Calculations with PBEsol+D3 in GPAW 26.7.0 gave the minimum direct gaps of 7 crystals that contain nitrogen shown in the table. Before the property calculations, each structure was relaxed with r2SCAN. The column for mean atomic mass is computed from the formula alone.

| crystal | mean atomic mass (u) | minimum direct gap (eV) |
|---|---|---|
| BaCSNCl (P2_1/m) | 46.17 | 4.1 |
| Ga3AlN4 (Cm) | 36.52 | 2.5 |
| Cd2Ge2N3Cl3 (R3) | 51.85 | 1.0 |
| AlN (wurtzite) | 20.49 | 4.2 |
| Ge3N4 (P31c) | 39.13 | 2.3 |
| Si5GeN8 (Pm) | 23.22 | 4.2 |
| Al2GaN3 (P-3m1) | 27.62 | 4.1 |

Mean minimum direct gap: 2.5 eV for the 3 crystals that contain germanium, 3.7 eV for the rest. The data show a general tendency for minimum direct gap to fall as mean atomic mass rises. One exception: mean atomic mass is 46.17 u for BaCSNCl and 36.52 u for Ga3AlN4, while minimum direct gap is 4.1 eV for BaCSNCl and 2.5 eV for Ga3AlN4, so the minimum direct gap of BaCSNCl is larger despite its higher mean atomic mass.